The density and volume per atom given here for 9 crystals of space group P6_3/mmc are results of PBE+D3(BJ) calculations run in VASP 6.6.1. The mean atomic mass follows from the chemical formula alone.

```
crystal  density (g/cm³)  mean atomic mass (u)  volume per atom (Å³)
WSe2                 9.5                   114                  19.9
Cu                   9.3                    64                  11.4
Cd                   8.7                   112                  21.4
PtS2                 8.1                    86                  17.7
Ti3Al                4.5                    43                  15.9
GaS                  3.9                    51                  21.5
Cs                   2.1                   133                 107.6
Rb                   1.7                    85                  85.8
K                    0.9                    39                  69.2
```

In general, the volume per atom is smaller where the density is higher. An exception appears when WSe2 is compared with Ti3Al. With a density of 9.5 g/cm³ against 4.5 g/cm³, WSe2 has the higher density, while its volume per atom (19.9 Å³) is larger than that of Ti3Al (15.9 Å³).

WSe2 has the larger volume per atom, yet it is the denser of the two. Its atoms are heavier on average, with a mean atomic mass of 114 u against 43 u for Ti3Al. Density is mean atomic mass divided by volume per atom. The heavier atoms therefore account for the difference. Among these crystals, the volume per atom is largest for Cs (107.6 Å³) and smallest for Cu (11.4 Å³).